## Calculated mean nearest-neighbour distance and density of states near the Fermi level of films that contain zirconium

Table 1 lists the mean nearest-neighbour distance and density of states near the Fermi level of 14 films that contain zirconium. I calculated all values with PBEsol in VASP.

| crystal | crystal structure | film | mean nearest-neighbour distance (Å) | DOS within 0.2 eV of the Fermi level (states/eV per atom) |
|---|---|---|---|---|
| Zr2HfN3(10-10) | – | 8 Å, Hf at the surface | 2.211 | 0.377 |
| ZrN(10-10) | – | 8 Å, Zr at the surface | 2.221 | 0.384 |
| ZrTi2N3(010) | Immm | 8.7 Å | 2.078 | 0.482 |
| ZrHfC2(100) | P4/nmm | 4.9 Å | 2.259 | 0.555 |
| ZrTiN2(10-10) | R-3m | 5.4 Å | 1.986 | 0.569 |
| Zr2Hf3TiN6(100) | C2/m | 4.7 Å | 2.145 | 0.626 |
| ZrAlNi(10-10) | P-62m | 17.7 Å | 2.538 | 0.631 |
| ZrMoN2(11-20) | P-6m2 | 8.9 Å | 2.100 | 0.660 |
| ZrAgAu(110) | – | 10 Å, Ag at the surface | 2.865 | 0.743 |
| ZrPt(001) | – | 8 Å, Pt at the surface | 2.681 | 0.809 |
| Zr4CuAuPt2(110) | – | 9 Å, Au at the surface | 2.764 | 0.888 |
| ZrHfAu(001) | – | 12 Å, Zr at the surface | 2.911 | 1.129 |
| Zr3Hf(0001) | P6_3/mmc | 10.2 Å | 3.007 | 1.454 |
| ZrTi(111) | – | 10 Å, Ti at the surface | 2.878 | 1.611 |

Of the crystals in the table, ZrTi(111) has the highest density of states near the Fermi level, 1.611 states/eV per atom, and Zr2HfN3(10-10) has the lowest, 0.377 states/eV per atom. On the whole, the density of states near the Fermi level rises with the mean nearest-neighbour distance: where the mean nearest-neighbour distance is larger, the density of states near the Fermi level is mostly higher too. The trend breaks down for Zr2HfN3(10-10) relative to ZrTiN2(10-10). Its mean nearest-neighbour distance is larger, at 2.211 Å against 1.986 Å, but its density of states near the Fermi level is lower, at 0.377 states/eV per atom against 0.569 states/eV per atom. The crystals ZrAgAu(110) and ZrTi(111) have nearly the same mean nearest-neighbour distance, 2.865 Å and 2.878 Å, yet their densities of states near the Fermi level differ clearly, 0.743 states/eV per atom against 1.611 states/eV per atom.